Crystals of three elements, calculated Grüneisen parameter and volume per atom

The table lists the Grüneisen parameter and volume per atom of 16 crystals of three elements. All values were calculated with PET-OMAD-S in UPET 0.3.1.

```
crystal           Grüneisen parameter at 300 K  volume per atom (Å³)
GaIn2P3 (P3m1)                            0.48                23.645
Mg3ZnSe4 (Cm)                             0.50                25.187
GaAlAs2 (P-4m2)                           0.59                22.836
Ga3InAs4 (P-4m2)                          0.65                24.050
InCuTe2 (I-42d)                           0.81                29.747
Zn4Te3Se (P-4m2)                          1.08                26.536
InHO2 (Pmn2_1)                            1.13                 9.937
Be2TeS (P-4m2)                            1.18                17.939
IrSbSe (P2_13)                            1.37                19.708
ZrHfGe2 (P4/mmm)                          1.58                19.534
Na4HF3 (Pm-3m)                            1.69                12.752
Ba4Te3Se (Pm-3m)                          1.75                40.355
Ta6SnSb (Pm-3)                            2.01                18.046
SrPb3S4 (Pm-3m)                           2.16                25.959
AlRu2W (Heusler)                          2.34                13.959
SnPb2S3 (P-3m1)                           2.84                25.006
```

No clear trend links the volume per atom to the Grüneisen parameter here. Top of the range in Grüneisen parameter: SnPb2S3, 2.84. Bottom: GaIn2P3, 0.48.